## Distance to the site's neighbours and change in volume per atom of point defects in crystals that contain bismuth

This table holds distance to the site's neighbours and change in volume per atom for 14 point defects in crystals that contain bismuth. The values come from MACE-MPA-0+D3(BJ) calculations run in MACE.

```
crystal      crystal structure                                                                defect  mean distance to neighbours (Å)  change in volume (%)
AlGaBi2O6                   R3                                            Ti-doped, cell of 40 atoms                             2.08                 -1.63
Bi2SiO5                 Cmc2_1                                            Sb-doped, cell of 32 atoms                             2.35                 -0.51
AlGaBiAs            I2_12_12_1                       12.5% Si, +2% biaxial strain in the (001) plane                             2.58                 -0.34
Bi2Te2S                   R-3m                                             P-doped, cell of 35 atoms                             2.72                 -0.73
BiSb2Te3                  P3m1                                            Se-doped, cell of 36 atoms                             2.84                 -0.68
BiSb3Te3S3                 R3m                                            Sn-doped, cell of 30 atoms                             2.84                 -0.09
Cs2AgBiBr6               Fm-3m                                            Na-doped, cell of 40 atoms                             2.85                  0.37
Bi2Sb2Te3S3                R3m                                            Sn-doped, cell of 30 atoms                             2.85                 -0.98
Bi2S3                     R-3m                                                              16.7% Sb                             2.99                  2.47
PbBi2Sb2Te7               P3m1                                            Ge-doped, cell of 36 atoms                             3.08                 -0.64
Bi2Te2Se                  R-3m                      14.3% Sb, −1% biaxial strain in the (0001) plane                             3.12                 -0.21
Bi4Se3                    R-3m  Te-doped, +0.8% biaxial strain in the (0001) plane, cell of 28 atoms                             3.17                  0.89
MnBi2Te4                  R-3m                                             I-doped, cell of 28 atoms                             3.20                  1.08
Bi2Sb4Te9                  P-1                                             I-doped, cell of 30 atoms                             3.22                  1.10
```

- There is a tendency for the distance to the site's neighbours to be larger in crystals whose change in volume per atom is larger.
- An exception appears with AlGaBiAs with 12.5% Si (change in volume per atom -0.34 %, distance to the site's neighbours 2.58 Å) and Sn-doped Bi2Sb2Te3S3 (change in volume per atom -0.98 %, distance to the site's neighbours 2.85 Å): the crystal with the larger change in volume per atom, AlGaBiAs with 12.5% Si, has the smaller distance to the site's neighbours.
- For the distance to the site's neighbours, the two ends of the table are Ti-doped AlGaBi2O6 at 2.08 Å and I-doped Bi2Sb4Te9 at 3.22 Å.